## Formation energy and volume per atom of crystals that contain indium

Below are 14 crystals that contain indium. We calculated their formation energy and volume per atom with PBE, using VASP. The mean atomic mass is not a calculated result. It follows from the formula.

| crystal | formation energy (eV/atom) | mean atomic mass (u) | volume per atom (Å³) |
|---|---|---|---|
| DyMnIn (Pnma) | −0.136 | 110.8 | 22.96 |
| V2BeIn2 (Cmce) | 0.153 | 68.1 | 16.83 |
| Ga3In4BN8 (Pm) | −0.059 | 49.5 | 13.02 |
| AlGa5In2As6N2 (Cm) | −0.243 | 67.7 | 21.44 |
| PrIn4Ni (Cmcm) | −0.374 | 109.8 | 23.13 |
| MgGaInO4 (R3m) | −2.011 | 39.0 | 12.08 |
| Al2In2Sb3As (Pmm2) | −0.174 | 90.5 | 31.36 |
| BaHfInGe2 (Cmmm) | −0.319 | 115.2 | 25.65 |
| Al2In3P5 (Imm2) | −0.378 | 55.3 | 24.00 |
| InAuPd2 (Heusler) | −0.396 | 131.2 | 17.19 |
| InCo6Ge6 (P6/mmm) | −0.086 | 69.6 | 13.64 |
| InCu3O2 (Pmma) | −0.415 | 56.2 | 16.24 |
| AlIn3Ni2Cu2 (I4mm) | −0.069 | 77.0 | 15.60 |
| In4Te3S (Cmmm) | −0.311 | 109.3 | 32.17 |

V2BeIn2 has the highest formation energy in the table, with 0.153 eV/atom. MgGaInO4 has the lowest formation energy, with −2.011 eV/atom. In this table, formation energy and volume per atom show no clear relation. Split the table into two groups. The 3 crystals that contain gallium have a mean formation energy of −0.771 eV/atom. The rest have a mean of −0.228 eV/atom.